# Calculated electron affinity and ionisation energy for films with (0001) faces

Below are 17 films with (0001) faces. For each, the table gives electron affinity and ionisation energy, calculated with PBE in Quantum ESPRESSO.

| crystal | crystal structure | film | electron affinity (eV) | ionisation energy (eV) |
|---|---|---|---|---|
| NaLi2Bi(0001) | – | 8 Å, Na at the surface | 1.84 | 1.94 |
| GeSn(0001) | R-3m | 7.2 Å, H-capped | 4.64 | 4.66 |
| AlGaO3(0001) | – | 9 Å, Ga at the surface | 3.05 | 6.53 |
| Ge4H(0001) | – | 13 Å, H-capped, H at the surface | 4.22 | 4.36 |
| Ge3N4(0001) | P6_3/m | 6.2 Å | 5.12 | 6.19 |
| SiSn(0001) | P-6m2 | 21.1 Å, H-capped | 4.24 | 4.38 |
| Si(0001) | P6_3/mmc | 19.1 Å, H-capped | 3.89 | 4.50 |
| SrCd2P2(0001) | P-3m1 | 22.0 Å | 3.51 | 4.20 |
| Y2O3(0001) | R-3c | 10.0 Å | 1.26 | 3.54 |
| Al2O3(0001) | R-3c | 8.7 Å | 1.87 | 6.54 |
| Li3Bi(0001) | P6_3/mmc | 4.3 Å | 2.10 | 3.01 |
| K2O(0001) | P-3 | 18.1 Å | 1.24 | 1.82 |
| Ge4F(0001) | – | 13 Å, H-capped, F at the surface | 6.94 | 6.96 |
| GeO2(0001) | – | 10 Å, O at the surface | 4.99 | 8.26 |
| Ge5Se4O6(0001) | – | 10 Å, Se at the surface | 5.30 | 5.41 |
| Ge(0001) | P6_3/mmc | 6.7 Å, H-capped | 4.04 | 4.64 |
| Li2AgP(0001) | P6_3/mmc | 7.7 Å | 1.98 | 2.09 |

Ionisation energy and electron affinity tend to move together. Where the ionisation energy is higher, the electron affinity is mostly larger. Take Al2O3(0001) and Ge4H(0001). Al2O3(0001) has the higher ionisation energy, 6.54 eV against 4.36 eV. But its electron affinity is smaller, 1.87 eV against 4.22 eV. This is not the only exception. AlGaO3(0001) has a higher ionisation energy than SiSn(0001), at 6.53 eV against 4.38 eV. But the electron affinity of AlGaO3(0001) is smaller than that of SiSn(0001): 3.05 eV compared with 4.24 eV.